Calculated effective hole mass and maximum zone-centre phonon frequency without LO shift of crystals that contain bismuth

The table below lists the effective hole mass and maximum zone-centre phonon frequency without LO shift of 12 crystals that contain bismuth, as calculated with PBEsol in the unnamed code.

```
crystal,structure,hole mass (mₑ),"max. phonon at Γ, no LO shift (cm⁻¹)"
CaMgBiF,P4/nmm,0.367,290.32
GaBiS3,R3c,0.516,314.79
Sr2Ca2Bi2O,Imm2,0.183,324.56
In3BiS6,P2_1/m,2.228,332.90
Li3BiSe3,R3c,0.711,401.66
Ca6BiSbN2,Fm-3m,0.121,417.07
BiBrO,Pnma,1.058,474.51
NbBiO4,P2/c,0.887,729.85
Sr2TaBiO6,Pmm2,1.179,776.37
ScAlBi2O6,P-6m2,1.425,789.26
NaTi2BiO6,R3,2.179,799.58
InBiC3N6,R3c,2.355,2194.74
```

A larger effective hole mass is generally accompanied by a higher maximum zone-centre phonon frequency without LO shift in this table. Consider, as a counterexample, In3BiS6 and NbBiO4. The effective hole mass is 2.228 mₑ for In3BiS6 and 0.887 mₑ for NbBiO4, whereas the maximum zone-centre phonon frequency without LO shift is 332.90 cm⁻¹ and 729.85 cm⁻¹, so the maximum zone-centre phonon frequency without LO shift of In3BiS6 is lower despite its larger effective hole mass. The 3 crystals that contain calcium have a mean effective hole mass of 0.224 mₑ, the others one of 1.393 mₑ.